Crystals of space group Amm2 that contain oxygen and their calculated formation energy, mean nearest-neighbour distance and density

The table below gives the formation energy, mean nearest-neighbour distance and density of 9 crystals of space group Amm2 that contain oxygen, as calculated with MACE-MPA-0+D3(BJ) in MACE 0.3.16.

```
crystal        formation energy (eV/atom)  mean nearest-neighbour distance (Å)  density (g/cm³)
MgSiAs2O8                         −1.8445                                1.738             3.97
Al3InO4                           −2.2553                                1.959             3.87
Zr3GeO8                           −3.0385                                1.974             5.84
NaScHf2O6                         −3.2999                                2.045             6.35
KHf2TiO6                          −3.1402                                2.073             6.47
ZrHfSn2Pb4O12                     −2.1660                                2.139             8.89
BaHf2SnO6                         −3.1797                                2.145             8.09
Ba2ZrTiO6                         −3.3789                                2.194             6.05
CsLaZr2O6                         −3.3258                                2.212             6.12
```

Taken as a whole, the table shows a lower formation energy for crystals whose mean nearest-neighbour distance is larger. An exception is found in ZrHfSn2Pb4O12 and Zr3GeO8. The mean nearest-neighbour distance of ZrHfSn2Pb4O12 is larger (2.139 Å against 1.974 Å), but its formation energy, at −2.1660 eV/atom, is higher than that of Zr3GeO8, at −3.0385 eV/atom. Of the crystals in the table, MgSiAs2O8 has the highest formation energy, at −1.8445 eV/atom, and Ba2ZrTiO6 the lowest, at −3.3789 eV/atom. The formation energy of Al3InO4 is −2.2553 eV/atom, that of Zr3GeO8 is −3.0385 eV/atom, even though the two crystals hardly differ in mean nearest-neighbour distance (1.959 Å and 1.974 Å).